## Films that contain silicon: calculated electron affinity and band gap

For 13 films that contain silicon, the electron affinity and band gap were calculated with PBE using SIESTA 5.4.2, and the results are collected in the following table. The geometries were taken from an earlier relaxation with PBEsol.

| crystal | crystal structure | film | electron affinity (eV) | band gap (eV) |
|---|---|---|---|---|
| SiCO4(110) | C222_1 | 4.4 Å | 2.174 | 6.325 |
| Y3Si2I(11-20) | P-3m1 | 4.1 Å | 2.956 | 0.417 |
| Si3Ge2(100) | C2/m | 9.8 Å, H-capped | 3.288 | 1.094 |
| SiGe(100) | Imm2 | 7.9 Å, H-capped | 3.316 | 1.268 |
| Si2GeSn(11-20) | R3m | 8.1 Å, H-capped | 3.336 | 1.175 |
| CaAl2Si2(11-20) | P-3m1 | 4.1 Å | 3.401 | 0.709 |
| Si2Ge3Sn(010) | Imm2 | 12.1 Å, H-capped | 3.411 | 0.724 |
| Si3Ge(11-20) | R3m | 7.8 Å, H-capped | 3.447 | 1.218 |
| Si3H(111) | – | 9 Å, H-capped, H at the surface | 3.683 | 1.129 |
| ZnSiN2(11-20) | R3m | 6.1 Å | 4.091 | 1.521 |
| Si2P2S(010) | Cmc2_1 | 9.4 Å | 4.239 | 1.170 |
| Al2SiGeO7(010) | Cm | 3.9 Å | 4.544 | 1.088 |
| SiGeO4(100) | Pmn2_1 | 8.4 Å | 5.814 | 0.945 |

The two ends of the range in band gap are marked by SiCO4(110), with 6.325 eV, and by Y3Si2I(11-20), with 0.417 eV. The band gap and the electron affinity do not appear to be related in any consistent way for these crystals. The 3 crystals that contain oxygen have a mean band gap of 2.786 eV, while the mean for the remaining crystals is 1.042 eV.